### Density of states near the Fermi level and distance to the site's neighbours across niobium-doped crystals

Below are the density of states near the Fermi level and distance to the site's neighbours of 13 niobium-doped crystals, all computed with r2SCAN using the unnamed plane-wave code.

| crystal | crystal structure | defect | DOS within 0.4 eV of the Fermi level (states/eV per atom) | mean distance to neighbours (Å) |
|---|---|---|---|---|
| Pd | fcc | Nb-doped, cell of 27 atoms | 1.374 | 2.734 |
| TiCo2 | cubic Laves | Nb-doped, cell of 24 atoms | 1.334 | 2.773 |
| TaW | P2/m | Nb-doped, cell of 32 atoms | 0.727 | 2.782 |
| Ta5Te2 | – | Nb-doped, sheet, cell of 28 atoms | 0.639 | 3.080 |
| Ti5Si3 | P6_3/mcm | Nb-doped, cell of 48 atoms | 0.629 | 2.630 |
| Ti2In5 | P4/mbm | Nb-doped, cell of 28 atoms | 0.579 | 3.018 |
| Ti7TaC4 | R3m | Nb-doped, cell of 48 atoms | 0.541 | 2.155 |
| WMoN2 | P-3m1 | Nb-doped, cell of 36 atoms | 0.434 | 2.186 |
| ZrHf3Mo2N6 | R3 | Nb-doped, cell of 48 atoms | 0.392 | 2.280 |
| MoN | P6_3/mmc | Nb-doped, −0.8% biaxial strain in the (0001) plane, cell of 32 atoms | 0.348 | 2.144 |
| Zr2Hf3N5 | R-3m | Nb-doped, cell of 30 atoms | 0.318 | 2.315 |
| Zr2HfTiSi4 | Pm | Nb-doped, cell of 32 atoms | 0.310 | 2.720 |
| Sr2AlMoO6 | Fm-3m | Nb-doped, cell of 40 atoms | 0.208 | 1.982 |

Of all entries, Nb-doped Ta5Te2 has the largest distance to the site's neighbours (3.080 Å) and Nb-doped Sr2AlMoO6 the smallest distance to the site's neighbours (1.982 Å). Crystals with a larger distance to the site's neighbours mostly have a higher density of states near the Fermi level as well. Nb-doped Zr2HfTiSi4 goes against this: its distance to the site's neighbours is larger than that of Nb-doped Ti7TaC4 (2.720 Å against 2.155 Å), yet its density of states near the Fermi level is lower (0.310 states/eV per atom against 0.541 states/eV per atom). Nb-doped Ta5Te2 also deviates. Its distance to the site's neighbours of 3.080 Å is larger than the 2.734 Å of Nb-doped Pd, but its density of states near the Fermi level of 0.639 states/eV per atom is lower than the 1.374 states/eV per atom of Nb-doped Pd.